# How films with (100) faces compare: surface energy and work function

We calculated the surface energy and work function of 7 films with (100) faces. The method was r2SCAN, and the program was VASP 6.6.1. The results fill the table below.

| crystal | crystal structure | film | surface energy (J/m²) | work function (eV) |
|---|---|---|---|---|
| Al2Ru(100) | Fddd | 10.6 Å | 2.6 | 4.616 |
| ZnGaCuIr(100) | I-4m2 | 5.7 Å | 1.6 | 4.638 |
| In3Ru(100) | P4_2/mnm | 10.5 Å | 1.5 | 4.068 |
| Ba2CuO3(100) | Immm | 5.6 Å | 1.4 | 2.902 |
| Ag8Au(100) | I4/mmm | 12.9 Å | 1.1 | 4.140 |
| In4CuAg(100) | I422 | 13.5 Å | 0.6 | 4.104 |
| Sr2As(100) | I4/mmm | 11.9 Å | 0.5 | 2.450 |

At the top for work function stands ZnGaCuIr(100), with 4.638 eV. At the bottom stands Sr2As(100), with 2.450 eV. As a rule, the surface energy goes up with the work function. It is a tendency, not a law. Not every crystal fits. Ag8Au(100) has a larger work function than In3Ru(100), 4.140 eV against 4.068 eV. Yet its surface energy is lower, 1.1 J/m² against 1.5 J/m². Al2Ru(100) and ZnGaCuIr(100) have nearly the same work function, 4.616 eV and 4.638 eV. Their surface energy differs clearly, though: 2.6 J/m² against 1.6 J/m².